Below are mean nearest-neighbour distance and density for 11 crystals that contain tantalum, as obtained from calculations with revPBE in VASP. The mean atomic mass follows directly from the composition and is not a calculation result.

| crystal | structure | mean atomic mass (u) | mean nearest-neighbour distance (Å) | density (g/cm³) |
|---|---|---|---|---|
| TaSbO5 | Amm2 | 55 | 1.950 | 6.3 |
| TiTa2N3 | P-6 | 75 | 2.081 | 11.0 |
| Ta2NbN3 | P-6 | 83 | 2.096 | 11.8 |
| TaWMo2N2 | P4mm | 97 | 2.173 | 13.1 |
| CaLaTa2O6 | Fm-3m | 64 | 2.204 | 7.8 |
| Ta2SiC | R-3m | 100 | 2.336 | 11.7 |
| Ta2Nb2TeC2S | Pmm2 | 91 | 2.403 | 10.0 |
| TaCo2Rh | P4/mmm | 100 | 2.644 | 12.7 |
| TaZn2 | cubic Laves | 104 | 2.674 | 11.3 |
| ZrTaCu2 | P4mm | 100 | 2.742 | 10.0 |
| TiTa | Cmmm | 114 | 2.853 | 10.6 |

A larger mean nearest-neighbour distance mostly goes with a higher mean atomic mass in this table. Compared with Ta2NbN3, CaLaTa2O6 has a larger mean nearest-neighbour distance (2.204 Å against 2.096 Å) but a lower mean atomic mass (64 u against 83 u), contrary to the tendency. TiTa has the largest mean nearest-neighbour distance, at 2.853 Å. TaSbO5 has the smallest, at 1.950 Å.